The table below lists the mean nearest-neighbour distance, lattice parameter c and formation energy of 13 crystals of space group P4/nmm that contain carbon, as I calculated them with r2SCAN in the unnamed plane-wave code. The mean atomic mass is listed for reference and follows from the formula alone.

```json
[
  {"crystal": "LiNiBC", "mean nearest-neighbour distance (Å)": 1.7607, "c (Å)": 7.5802, "mean atomic mass (u)": 22, "formation energy (eV/atom)": 0.4705},
  {"crystal": "CaGaC", "mean nearest-neighbour distance (Å)": 2.1249, "c (Å)": 7.9300, "mean atomic mass (u)": 41, "formation energy (eV/atom)": 0.2526},
  {"crystal": "YNiBC", "mean nearest-neighbour distance (Å)": 1.8797, "c (Å)": 7.5447, "mean atomic mass (u)": 43, "formation energy (eV/atom)": -0.6427},
  {"crystal": "NbAlC", "mean nearest-neighbour distance (Å)": 2.0554, "c (Å)": 7.8012, "mean atomic mass (u)": 44, "formation energy (eV/atom)": -0.3144},
  {"crystal": "NbSiC", "mean nearest-neighbour distance (Å)": 1.9618, "c (Å)": 6.7221, "mean atomic mass (u)": 44, "formation energy (eV/atom)": -0.1140},
  {"crystal": "HfTiC2", "mean nearest-neighbour distance (Å)": 2.1729, "c (Å)": 8.9595, "mean atomic mass (u)": 63, "formation energy (eV/atom)": -1.0393},
  {"crystal": "LuNiBC", "mean nearest-neighbour distance (Å)": 1.8495, "c (Å)": 7.5098, "mean atomic mass (u)": 64, "formation energy (eV/atom)": -0.6753},
  {"crystal": "ZrHfC2", "mean nearest-neighbour distance (Å)": 2.3209, "c (Å)": 9.3519, "mean atomic mass (u)": 73, "formation energy (eV/atom)": -1.1005},
  {"crystal": "ZrTaC2", "mean nearest-neighbour distance (Å)": 2.2302, "c (Å)": 9.1551, "mean atomic mass (u)": 74, "formation energy (eV/atom)": -0.9065},
  {"crystal": "TaNbC2", "mean nearest-neighbour distance (Å)": 2.2229, "c (Å)": 8.9494, "mean atomic mass (u)": 74, "formation energy (eV/atom)": -0.7230},
  {"crystal": "LaRuC", "mean nearest-neighbour distance (Å)": 2.4162, "c (Å)": 8.4401, "mean atomic mass (u)": 84, "formation energy (eV/atom)": -0.1060},
  {"crystal": "HfTaC2", "mean nearest-neighbour distance (Å)": 2.2293, "c (Å)": 9.0792, "mean atomic mass (u)": 96, "formation energy (eV/atom)": -0.9503},
  {"crystal": "NbWC", "mean nearest-neighbour distance (Å)": 2.1001, "c (Å)": 7.6231, "mean atomic mass (u)": 96, "formation energy (eV/atom)": -0.4287}
]
```

- Of the crystals listed, ZrHfC2 has the largest lattice parameter c (9.3519 Å) and NbSiC the smallest lattice parameter c (6.7221 Å).
- As a rule, the lattice parameter c and the mean nearest-neighbour distance rise together in this table, though not in every case.
- One deviation concerns LiNiBC and NbSiC: with 7.5802 Å against 6.7221 Å, LiNiBC has the larger lattice parameter c, yet its mean nearest-neighbour distance, 1.7607 Å, is smaller than the 1.9618 Å of NbSiC.
- The 3 crystals that contain hafnium have a mean lattice parameter c of 9.1302 Å, the others one of 7.9256 Å.